Computed longitudinal speed of sound and mean nearest-neighbour distance of crystals that contain aluminium

The table below lists 13 crystals that contain aluminium with their longitudinal speed of sound and mean nearest-neighbour distance. All of these values come from PET-OMAD-S calculations run in UPET.

```
crystal        structure  longitudinal speed of sound (km/s)  mean nearest-neighbour distance (Å)
AlIn4Sb4As          R-3m                                 3.4                                 2.90
AlGa2InSb2As2         Cm                                 4.2                                 2.53
Al2CuAg               Cm                                 4.9                                 2.64
Al3InBAs5            R3m                                 5.2                                 2.37
AlIn3P4            P-4m2                                 5.2                                 2.48
Mg4AlSb             R-3m                                 5.2                                 2.80
Al2Ir             P4/mmm                                 5.6                                 2.55
AlIn3N4               Pm                                 6.0                                 2.02
TiNbAlC             P3m1                                 7.3                                 2.31
Al2Ga3InN6          P3m1                                 7.4                                 1.94
Y2Sc2AlN5         I4/mmm                                 8.5                                 2.14
Sc3AlN4             Imm2                                 8.6                                 2.04
AlB2P3              Imm2                                 9.3                                 2.03
```

The mean nearest-neighbour distance spans from 1.94 Å for Al2Ga3InN6 up to 2.90 Å for AlIn4Sb4As. In general, a higher longitudinal speed of sound comes with a smaller mean nearest-neighbour distance in this table, with some exceptions.

Mg4AlSb and AlGa2InSb2As2 go against the trend. Mg4AlSb has the higher longitudinal speed of sound of the two (5.2 km/s versus 4.2 km/s), but its mean nearest-neighbour distance of 2.80 Å is larger than the 2.53 Å we get for AlGa2InSb2As2. Y2Sc2AlN5 and AlIn3N4 break the pattern too. Y2Sc2AlN5 has the higher longitudinal speed of sound of the two (8.5 km/s against 6.0 km/s), but its mean nearest-neighbour distance of 2.14 Å is larger than the 2.02 Å of AlIn3N4.